Results table: density, minimum direct gap and volume per atom of crystals of space group Imm2

For 6 crystals of space group Imm2, the density, minimum direct gap and volume per atom were calculated in SIESTA at the WC level and are listed below. The column for mean atomic mass follows from each formula and is not an output of the calculations.

```
crystal    density (g/cm³)  mean atomic mass (u)  minimum direct gap (eV)  volume per atom (Å³)
GaIn2AsP2              4.9                 72.71                      0.4                 24.85
Zn5TeSeS3              4.9                 62.97                      1.3                 21.26
Al3As2P                3.2                 43.63                      1.5                 22.44
Ga2S3                  3.7                 47.13                      1.4                 21.25
ZrTi2SnO8              5.2                 36.14                      1.6                 11.54
NaNO2                  2.1                 17.25                      2.5                 13.55
```

Ordering the table by mean atomic mass gives precisely the opposite sequence to ordering by minimum direct gap. Of all entries, NaNO2 has the largest minimum direct gap at 2.5 eV, while GaIn2AsP2 has the smallest at 0.4 eV.